## Computed data for films with (110) faces: work function and mean nearest-neighbour distance

The table lists the calculated work function and mean nearest-neighbour distance of 10 films with (110) faces, obtained with PBEsol in CP2K.

```
crystal	crystal structure	film	work function (eV)	mean nearest-neighbour distance (Å)
B7As5N2(110)	–	12 Å, N at the surface	4.81	1.871
Ti2CN(110)	P4/mmm	4.2 Å	3.25	2.063
NbN(110)	I4_1md	4.1 Å	2.88	2.087
TiNbC2(110)	P4/mmm	4.4 Å	3.69	2.120
NbFeSb(110)	half-Heusler	4.2 Å	4.33	2.345
Al3Co(110)	P4/mmm	5.8 Å	4.45	2.505
Re2W5(110)	C2/m	12.9 Å	4.83	2.635
YScAs2(110)	P4/mmm	5.6 Å	4.22	2.743
PbS(110)	rock salt	6.4 Å	4.20	2.899
BaSrCd2(110)	–	11 Å, Ba at the surface	2.38	3.405
```

Across the table, the work function gives no clear indication of the mean nearest-neighbour distance. In the table, the largest mean nearest-neighbour distance belongs to BaSrCd2(110) (3.405 Å) and the smallest mean nearest-neighbour distance to B7As5N2(110) (1.871 Å).